Density, mean nearest-neighbour distance and minimum direct gap of crystals of space group C2/m

The table below lists density, mean nearest-neighbour distance and minimum direct gap for 8 crystals of space group C2/m. All values were calculated with LDA in SIESTA.

```
crystal    density (g/cm³)  mean nearest-neighbour distance (Å)  minimum direct gap (eV)
HfCdO3                8.41                                 2.04                     2.62
WMoSe4                8.32                                 2.53                     1.28
Sr2HfSnO6             7.22                                 2.13                     4.07
Ga3AlN4               6.73                                 2.05                     1.58
GaTe                  5.67                                 2.53                     0.72
Sc2Sn2O7              4.71                                 1.97                     2.77
Sc2Ge2O7              4.30                                 1.81                     4.35
Sc2Si2O7              3.50                                 1.70                     4.63
```

Mean nearest-neighbour distance and minimum direct gap mostly move in opposite directions. Where the mean nearest-neighbour distance is larger, the minimum direct gap is usually smaller. Against this, Sr2HfSnO6 has a larger mean nearest-neighbour distance than HfCdO3 (2.13 Å against 2.04 Å). Its minimum direct gap, 4.07 eV, is larger than that of HfCdO3, 2.62 eV. In the series Sc2Si2O7 1.70 Å, Sc2Ge2O7 1.81 Å, Sc2Sn2O7 1.97 Å, one element moves down its group. Each step raises the mean nearest-neighbour distance.